Computed density and mean nearest-neighbour distance of selected crystals that contain gallium

This file covers 18 crystals that contain gallium. Their density and mean nearest-neighbour distance are results of calculations with PBEsol+D3 in GPAW, not measured values. The mean atomic mass is not a calculated result. It follows directly from the chemical formula.

```
crystal	structure	density (g/cm³)	mean atomic mass (u)	mean nearest-neighbour distance (Å)
AlGaIn2N4	Pm	6.120	47.8	1.97
Ga2SeS	P-6m2	4.650	62.6	2.39
GaB5P6	P31m	3.374	25.8	1.99
Ga3AlN4	P3m1	5.326	36.5	1.93
GaInTe2	R3m	5.898	109.9	2.66
Ga2TeSe	P-3m1	5.452	86.5	2.49
Al2GaSb3	P3m1	4.749	81.5	2.64
AlGaInP3	P3m1	3.873	50.7	2.39
GaB2SbP2	P3m1	4.652	45.8	2.11
Ga2SeS	P6_3mc	4.645	62.6	2.40
Ga6AsP5	P3m1	4.335	54.0	2.37
AlGa2As3	Cc	4.783	65.2	2.45
Al2GaAs3	P3m1	4.263	58.1	2.45
Ga3BN4	P-43m	5.739	34.5	1.75
Ga4SeS3	P3m1	4.346	56.8	2.37
Ga2AsP	P3m1	4.750	61.3	2.39
GaInS2	P-6m2	4.482	62.2	2.42
Ga4BiP3	P-43m	5.332	72.6	2.43
```

As a tendency, the mean nearest-neighbour distance is larger for crystals whose mean atomic mass is higher. The tendency does not hold for Ga2SeS (P-6m2) and Al2GaAs3. Although the mean atomic mass of Ga2SeS (P-6m2) is higher (62.6 u compared with 58.1 u), its mean nearest-neighbour distance, 2.39 Å, is smaller than that of Al2GaAs3, 2.45 Å. A further exception concerns Ga3AlN4 and GaB5P6. Ga3AlN4 has the higher mean atomic mass (36.5 u against 25.8 u), yet its mean nearest-neighbour distance is smaller (1.93 Å against 1.99 Å).